The table below lists the mean nearest-neighbour distance, formation energy and density of 12 crystals of space group R3m, all calculated with WC in SIESTA. These calculations do not show whether all of these crystals can actually be made, and some of them exist only on paper.

| crystal | mean nearest-neighbour distance (Å) | formation energy (eV/atom) | density (g/cm³) |
|---|---|---|---|
| Si9Ge | 2.3657 | 0.006 | 2.63 |
| AlInAs2 | 2.5136 | -0.326 | 4.68 |
| Ga5Sb2P3 | 2.4264 | -0.206 | 4.77 |
| InAlN2 | 1.9614 | -0.769 | 5.38 |
| Ga3InSb4 | 2.6833 | -0.096 | 5.49 |
| AlIn3N4 | 2.0630 | -0.436 | 6.14 |
| Cd3Hg2Te5 | 2.8201 | -0.248 | 6.61 |
| CaHfO2F2 | 2.1441 | -3.767 | 6.62 |
| Cd2Hg5S7 | 2.5532 | -0.376 | 6.69 |
| SrHfO2F2 | 2.1675 | -3.726 | 7.11 |
| BaHfO2F2 | 2.1905 | -3.619 | 7.46 |
| ScIn3Pt2 | 2.7330 | -0.637 | 9.95 |

The table shows an opposing tendency: a higher formation energy usually goes with a lower density. With a formation energy of -0.637 eV/atom, ScIn3Pt2 outranks CaHfO2F2 at -3.767 eV/atom. Its density, however, comes out higher: 9.95 g/cm³ for ScIn3Pt2 against 6.62 g/cm³ for CaHfO2F2.

No crystal here has a density above that of ScIn3Pt2, 9.95 g/cm³, and none falls below that of Si9Ge, 2.63 g/cm³. The series CaHfO2F2 6.62 g/cm³, SrHfO2F2 7.11 g/cm³, BaHfO2F2 7.46 g/cm³ changes a single element down its group, and the density increases throughout.